**Table of mean nearest-neighbour distance and surface energy for films with (110) faces that contain antimony**

We calculated the mean nearest-neighbour distance and surface energy of 6 films with (110) faces that contain antimony with PET-OMat-S+D3(BJ), using UPET 0.3.1, and collected the results in the table below.

| crystal | crystal structure | film | mean nearest-neighbour distance (Å) | surface energy (J/m²) |
|---|---|---|---|---|
| InSb(110) | zinc blende | 9.4 Å | 2.842 | 0.5 |
| ZnSnSb2(110) | I-42d | 9.0 Å | 2.691 | 0.6 |
| GaSb(110) | zinc blende | 12.8 Å | 2.653 | 0.7 |
| RhSb3(110) | Im-3 | 3.3 Å | 2.547 | 1.1 |
| Ti2GaPt2Sb(110) | I-42d | 4.3 Å | 2.528 | 2.0 |
| Hf2InPt2Sb(110) | I-42d | 8.9 Å | 2.686 | 2.0 |

Broadly speaking, the crystals whose surface energy is higher are the ones whose mean nearest-neighbour distance is smaller. One exception is Hf2InPt2Sb(110) compared with RhSb3(110): Hf2InPt2Sb(110) has the higher surface energy of the two (2.0 J/m² against 1.1 J/m²), yet its mean nearest-neighbour distance is larger (2.686 Å against 2.547 Å). Of all the crystals listed, InSb(110) has the largest mean nearest-neighbour distance at 2.842 Å, while Ti2GaPt2Sb(110) has the smallest at 2.528 Å.